For 10 crystals of space group Cmmm, effective hole mass, mean nearest-neighbour distance and minimum direct gap were calculated with vdW-DF-cx using SIESTA 5.4.2. The results are given below.

```json
[
  {"crystal": "KAl2TlF8", "hole mass (mₑ)": 1.47, "mean nearest-neighbour distance (Å)": 1.9967, "minimum direct gap (eV)": 5.97},
  {"crystal": "SiGeO4", "hole mass (mₑ)": 1.27, "mean nearest-neighbour distance (Å)": 1.8219, "minimum direct gap (eV)": 2.46},
  {"crystal": "TaBiO4", "hole mass (mₑ)": 0.41, "mean nearest-neighbour distance (Å)": 2.0466, "minimum direct gap (eV)": 1.88},
  {"crystal": "LiLa4AuO8", "hole mass (mₑ)": 1.18, "mean nearest-neighbour distance (Å)": 2.1138, "minimum direct gap (eV)": 1.62},
  {"crystal": "SnSiO4", "hole mass (mₑ)": 1.44, "mean nearest-neighbour distance (Å)": 1.8545, "minimum direct gap (eV)": 1.53},
  {"crystal": "NbBiO4", "hole mass (mₑ)": 0.38, "mean nearest-neighbour distance (Å)": 2.0477, "minimum direct gap (eV)": 1.46},
  {"crystal": "LiLa4AgO8", "hole mass (mₑ)": 1.48, "mean nearest-neighbour distance (Å)": 2.1240, "minimum direct gap (eV)": 1.00},
  {"crystal": "LiLa4CuO8", "hole mass (mₑ)": 1.80, "mean nearest-neighbour distance (Å)": 2.1328, "minimum direct gap (eV)": 0.72},
  {"crystal": "YSc6InN8", "hole mass (mₑ)": 0.39, "mean nearest-neighbour distance (Å)": 2.2462, "minimum direct gap (eV)": 0.39},
  {"crystal": "Y2ScAlN4", "hole mass (mₑ)": 0.32, "mean nearest-neighbour distance (Å)": 2.2410, "minimum direct gap (eV)": 0.37}
]
```

Crystals with a larger minimum direct gap tend to have a smaller mean nearest-neighbour distance. Compared with SnSiO4, TaBiO4 has a larger minimum direct gap (1.88 eV against 1.53 eV) but a larger mean nearest-neighbour distance (2.0466 Å against 1.8545 Å), contrary to the tendency. KAl2TlF8 has the largest minimum direct gap, at 5.97 eV. Y2ScAlN4 has the smallest, at 0.37 eV.